## On the density and mean nearest-neighbour distance of crystals of three elements

Calculations with r2SCAN in the unnamed code provide the density and mean nearest-neighbour distance of 6 crystals of three elements, which are set out in the table below. Whereas the other quantities were calculated, the mean atomic mass is obtained directly from the formula of each crystal.

```
crystal            density (g/cm³)  mean nearest-neighbour distance (Å)  mean atomic mass (u)
AgInTe2 (C2/m)               7.287                               2.9924                 119.5
AlCuPd2 (Pmmm)               9.219                               2.5607                  75.8
Zn5Cd2Ni5 (P-3m1)            8.320                               2.5038                  70.4
AlWS4 (C2/m)                 4.939                               2.3173                  56.5
Mg3Sn2S2 (R-3m)              3.892                               2.6461                  53.5
YScN2 (Pmmn)                 5.153                               2.3003                  40.5
```

Of all the crystals listed, AlCuPd2 shows the highest density (9.219 g/cm³), while the lowest density belongs to Mg3Sn2S2 (3.892 g/cm³). As a rough tendency, rather than a strict rule, the density is higher for those crystals whose mean atomic mass is higher. AgInTe2 runs against this tendency: its mean atomic mass of 119.5 u is higher than that of AlCuPd2 (75.8 u), yet its density, 7.287 g/cm³, is lower than the 9.219 g/cm³ found for AlCuPd2. The volume per atom of AgInTe2, 27.23 Å³, exceeds that of AlCuPd2, 13.66 Å³, by enough to make AgInTe2 the less dense crystal, even though its atoms are heavier on average.